## Computed elastic constant C44 and shear modulus for crystals of space group P-3m1

Using PET-OMat-S as implemented in UPET, we computed the elastic constant C44 and shear modulus of 18 crystals of space group P-3m1. The table below summarizes these values.

| crystal | C44 (GPa) | shear modulus (GPa) |
|---|---|---|
| ZrW2N3 | 150.22 | 80.8 |
| Ti2CrN3 | 147.12 | 131.9 |
| NiWP2 | 133.97 | 96.3 |
| Zr3HfAl4N8 | 112.61 | 149.7 |
| ZrTaAlC | 106.69 | 97.1 |
| TiNb3Al2Ru6 | 102.63 | 101.6 |
| CaMg2N2 | 86.54 | 72.3 |
| CoNi3Si2 | 60.53 | 63.5 |
| Zn2NiO3 | 58.91 | 66.4 |
| FeNi2Pt | 57.67 | 71.7 |
| LaIn2N3 | 52.92 | 55.4 |
| BaSrSi4 | 48.59 | 36.0 |
| GeSn2S3 | 45.47 | 28.1 |
| NiIr2Si6 | 39.03 | 35.4 |
| Fe5NiTe6 | 31.90 | 35.8 |
| Ni2TeSe | 18.30 | 23.4 |
| In2CuAuSn4 | 11.77 | 10.0 |
| Nb2InAsS4 | 9.61 | 24.2 |

In general, the shear modulus is higher where the elastic constant C44 is higher, although the trend is not strict. Compare ZrW2N3 with Zr3HfAl4N8. The elastic constant C44 is higher for ZrW2N3 (150.22 GPa against 112.61 GPa), but the shear modulus of ZrW2N3 is lower (80.8 GPa against 149.7 GPa). Among these crystals, Zr3HfAl4N8 has the highest shear modulus at 149.7 GPa, while In2CuAuSn4 has the lowest at 10.0 GPa.